Calculated volume per atom and formation energy of crystals that contain tellurium

Calculations with PBE in VASP give the volume per atom and formation energy for the 7 crystals that contain tellurium in the table below.

| crystal | volume per atom (Å³) | formation energy (eV/atom) |
|---|---|---|
| Sc2GeTe4 (R-3m) | 32.38 | -0.290 |
| Mg2Cd3TeSe4 (Cm) | 29.90 | -0.813 |
| GeSn2Te2Se (P2_1/m) | 29.49 | -0.248 |
| Zn2TeSe (R3m) | 26.54 | -0.560 |
| Zn4Cd4TeSe3S4 (Pm) | 25.44 | -0.626 |
| Ba3Zn3AsPTeO14 (P3) | 15.37 | -2.040 |
| Ni2TeO (P2_1/m) | 14.36 | -0.222 |

The volume per atom and the formation energy do not appear to be related in any clear way here. The formation energy is highest for Ni2TeO, at -0.222 eV/atom, and lowest for Ba3Zn3AsPTeO14, at -2.040 eV/atom. Averaged over the 3 crystals that contain zinc, the formation energy is -1.075 eV/atom, compared with -0.393 eV/atom for the remaining crystals.

Whether all of these crystals can be made is not something these calculations reveal. Some exist only on paper.